**Crystals of three elements: band gaps**

The table lists the band gaps of 10 crystals of three elements, calculated with revPBE in SIESTA. The crystal structures come from an earlier relaxation with PBE. Unlike the other columns, the mean atomic mass comes from the formula alone.

```
crystal              band gap (eV)  mean atomic mass (u)
Mg3ZnO4 (Cmmm)                 3.3                 25.29
Al3BiO6 (R3)                   2.7                 38.59
MgGeO3 (C2/c)                  2.6                 28.99
Ga3AlN4 (Cm)                   2.2                 36.52
Zn2In2O5 (P6_3/mmc)            0.9                 48.93
TiFe2O5 (Cmcm)                 0.6                 29.94
Ga3Sb2As (P3m1)                0.0                 87.94
In3AsP2 (P4mm)                 0.0                 80.22
LaIrGe3 (I4mm)                 0.0                109.80
CrAgSe2 (R-3m)                 0.0                 79.45
```

- The mean band gap is 2.0 eV among the 5 crystals that contain oxygen and 0.4 eV among the rest.
- As a rule, where the band gap is larger, the mean atomic mass is lower.
- Compare Al3BiO6 with TiFe2O5: band gap 2.7 eV against 0.6 eV, mean atomic mass 38.59 u against 29.94 u. The band gap of Al3BiO6 is larger, and still its mean atomic mass is higher.